Calculated values of the volume per atom, minimum direct gap and maximum zone-centre phonon frequency without LO shift are reported for 6 crystals that contain nitrogen. VASP was used throughout, with TPSS as the method. The mean atomic mass was obtained from the formula and not from the calculations.

```
crystal  structure  volume per atom (Å³)  mean atomic mass (u)  minimum direct gap (eV)  max. phonon at Γ, no LO shift (cm⁻¹)
ScAlN2        R-3m                 9.956                  25.0                     2.59                                 678.6
GaN       wurtzite                11.609                  41.9                     1.74                                 675.4
YGaN2         R-3m                12.098                  46.7                     1.75                                 578.3
Mg4HfN4      P-43m                13.173                  36.9                     2.67                                 665.1
Mg4ZrN4      P-43m                13.338                  27.2                     2.81                                 654.5
KYMgN2       P-4m2                22.030                  36.1                     1.62                                 506.6
```

A larger volume per atom is generally accompanied by a lower maximum zone-centre phonon frequency without LO shift, although the trend is not strict. A deviation is observed for Mg4HfN4 compared with YGaN2. Its volume per atom is larger (13.173 Å³ against 12.098 Å³), but its maximum zone-centre phonon frequency without LO shift (665.1 cm⁻¹) is higher than that of YGaN2 (578.3 cm⁻¹).